Below are 10 crystals that contain aluminium with their mean nearest-neighbour distance and density. All values were calculated in VASP 6.6.1 at the PBE level.

<table>
<tr><th>crystal</th><th>mean nearest-neighbour distance (Å)</th><th>density (g/cm³)</th></tr>
<tr><td>TiNbAl6 (P4/mmm)</td><td>2.7183</td><td>3.9</td></tr>
<tr><td>Sc2AlFeO6 (R-3)</td><td>1.9665</td><td>4.2</td></tr>
<tr><td>Al2NiAg (P2/m)</td><td>2.6529</td><td>6.3</td></tr>
<tr><td>AlGaIn4As5P (Cm)</td><td>2.5612</td><td>4.9</td></tr>
<tr><td>CeYAl4 (F-43m)</td><td>2.9535</td><td>4.5</td></tr>
<tr><td>Al3Ni2 (P4/mmm)</td><td>2.5312</td><td>5.0</td></tr>
<tr><td>Zn2AlPt3 (P4/mmm)</td><td>2.6635</td><td>14.0</td></tr>
<tr><td>Ti3Al8 (C2/m)</td><td>2.7310</td><td>3.4</td></tr>
<tr><td>NbAlWN3 (P-6)</td><td>1.9523</td><td>8.8</td></tr>
<tr><td>Al4P3N (Amm2)</td><td>2.1575</td><td>2.5</td></tr>
</table>

Of all entries, CeYAl4 shows the largest mean nearest-neighbour distance (2.9535 Å) and NbAlWN3 the smallest (1.9523 Å). Between the density and the mean nearest-neighbour distance there is no clear connection in this set.